Here are 15 crystals of space group P-3m1 with their formation energy and mean nearest-neighbour distance. The values were calculated with LDA, using VASP. I should add that the mean atomic mass was not calculated in the runs. You get it from the formula alone.

```
crystal      formation energy (eV/atom)  mean atomic mass (u)  mean nearest-neighbour distance (Å)
ZrHf2CN2                          −1.85                    81                                 2.26
Ir3Si2                            −0.64                   127                                 2.40
Zr2HfS6                           −1.49                    61                                 2.52
GaInCu2O4                         −1.47                    47                                 1.88
Ca2MgO3                           −3.25                    25                                 2.25
Y3Mg2Tl                           −0.27                    87                                 3.13
Sc2Ge2S5                          −1.25                    44                                 2.55
Ca2ZnO3                           −2.79                    32                                 2.25
AgAuSn2                           −0.13                   136                                 2.78
MnCu2                              0.20                    61                                 2.43
Lu2GaInO6                         −2.80                    63                                 2.11
Al2PdSn2                          −0.19                    80                                 2.69
NbWMo                             −0.06                   124                                 2.74
CaZn2Sb2                          −0.45                    83                                 2.74
CoCu2Pd3Sn6                       −0.34                   101                                 2.59
```

Y3Mg2Tl has the largest mean nearest-neighbour distance in the table, at 3.13 Å. The smallest mean nearest-neighbour distance belongs to GaInCu2O4, at 1.88 Å. On the whole, the mean nearest-neighbour distance goes up with the formation energy: where the formation energy is higher, the mean nearest-neighbour distance is mostly larger too. The tendency does not hold for MnCu2 and CaZn2Sb2. Although MnCu2 has a higher formation energy (0.20 eV/atom against −0.45 eV/atom), its mean nearest-neighbour distance (2.43 Å) is smaller than that of CaZn2Sb2 (2.74 Å). The formation energy is almost identical for Zr2HfS6 and GaInCu2O4, at −1.49 eV/atom and −1.47 eV/atom. Their mean nearest-neighbour distance is not: 2.52 Å for Zr2HfS6 and 1.88 Å for GaInCu2O4.